### Computed Fermi velocity and density of states near the Fermi level for crystals of two elements

Calculations with r2SCAN in Quantum ESPRESSO were carried out for 18 crystals of two elements. The resulting Fermi velocity and density of states near the Fermi level are summarized in the table. The geometries used here had been obtained beforehand by relaxation with LDA. The mean atomic mass is not a result of the calculations but follows directly from the chemical formula.

| crystal | structure | mean atomic mass (u) | mean Fermi velocity (×10⁵ m/s) | DOS within 0.2 eV of the Fermi level (states/eV per atom) |
|---|---|---|---|---|
| TaRu | CsCl type | 141.01 | 3.5 | 1.392 |
| NbRu | CsCl type | 96.99 | 3.5 | 1.391 |
| AlRu | CsCl type | 64.03 | 6.1 | 0.719 |
| WN | rock salt | 98.92 | 8.0 | 0.654 |
| WN | wurtzite | 98.92 | 4.2 | 0.619 |
| WS3 | ReO3 type | 70.00 | 5.7 | 0.601 |
| CrN | rock salt | 33.00 | 2.6 | 0.529 |
| WN | WC type | 98.92 | 7.5 | 0.473 |
| TiN | rock salt | 30.94 | 7.9 | 0.375 |
| BeAl | WC type | 18.00 | 12.1 | 0.369 |
| WP | WC type | 107.41 | 7.0 | 0.361 |
| CoSi2 | fluorite | 38.37 | 8.2 | 0.312 |
| ZrN | rock salt | 52.62 | 10.8 | 0.309 |
| BeAl | CsCl type | 18.00 | 14.4 | 0.301 |
| HfN | rock salt | 96.25 | 11.5 | 0.289 |
| Ag3Au | Cmmm | 130.15 | 12.8 | 0.262 |
| ZrRu | CsCl type | 96.15 | 7.5 | 0.248 |
| HfRu | CsCl type | 139.78 | 7.8 | 0.196 |

The density of states near the Fermi level is highest for TaRu (1.392 states/eV per atom) and lowest for HfRu (0.196 states/eV per atom). An inverse relation between density of states near the Fermi level and Fermi velocity is seen: the crystals with a higher density of states near the Fermi level mostly show a lower Fermi velocity. The tendency does not hold for BeAl (WC type) and ZrRu. With a density of states near the Fermi level of 0.369 states/eV per atom, BeAl (WC type) exceeds ZrRu (0.248 states/eV per atom), but its Fermi velocity, 12.1 ×10⁵ m/s, is higher than that of ZrRu, 7.5 ×10⁵ m/s. A steady decline in the density of states near the Fermi level is observed when a single element is replaced by its heavier group homologues (TiN 0.375 states/eV per atom, ZrN 0.309 states/eV per atom, HfN 0.289 states/eV per atom). When the table is divided into the 5 crystals that contain ruthenium and the others, mean densities of states near the Fermi level of 0.789 states/eV per atom and 0.420 states/eV per atom are found, respectively.